Outward shift of the neighbours and maximum gap near the Fermi level of point defects in crystals that contain zinc from calculation

For 12 point defects in crystals that contain zinc, the outward shift of the neighbours and maximum gap near the Fermi level listed here were calculated with PBE, using the unnamed plane-wave code.

```
crystal,crystal structure,defect,mean outward shift of neighbours (Å),max. gap near the Fermi level (eV)
MnZnS2,Cm,"Zn vacancy, cell of 31 atoms",0.04,0.97
Zn2SeS,P3m1,"S-on-Se antisite (site 2 of 2), cell of 32 atoms",-0.08,1.36
MgZn2Te3,Pmm2,"Zn vacancy (site 2 of 3), cell of 23 atoms",-0.14,1.21
MgZn5O6,Cm,"O vacancy (site 3 of 6), cell of 35 atoms",-0.14,1.68
CsLaZnTe3,Cmcm,"Cs vacancy, cell of 35 atoms",0.00,1.65
Zn4Te2SeS,Cm,"Te-on-S antisite, cell of 32 atoms",0.23,1.06
Mg2ZnCdTe4,Cm,"Te vacancy (next to 1 Cd, 2 Mg and 1 Zn), cell of 31 atoms",-0.14,1.27
CaZnPI,R3m,"Ca-on-Zn antisite, cell of 28 atoms",0.05,1.50
Zn2GeSnO6,R3,"Ge-on-Zn antisite (site 2 of 2), cell of 40 atoms",0.13,0.81
ZnHgSiSe4,I-4,"Si-on-Se antisite, cell of 35 atoms",-0.06,0.97
Mg3Zn5O8,Cm,"Mg-on-Zn antisite (site 1 of 4), cell of 32 atoms",-0.02,1.70
MgZnO2,P-4m2,"Zn vacancy, cell of 31 atoms",0.25,2.04
```

With 2.04 eV, the Zn vacancy in MgZnO2 has the largest maximum gap near the Fermi level in the table, and the Ge-on-Zn antisite in Zn2GeSnO6 has the smallest, at 0.81 eV. Within this set, knowing the outward shift of the neighbours gives no clear indication of the maximum gap near the Fermi level. On average, the maximum gap near the Fermi level is 1.58 eV for the 5 crystals that contain magnesium, against 1.19 eV for the rest.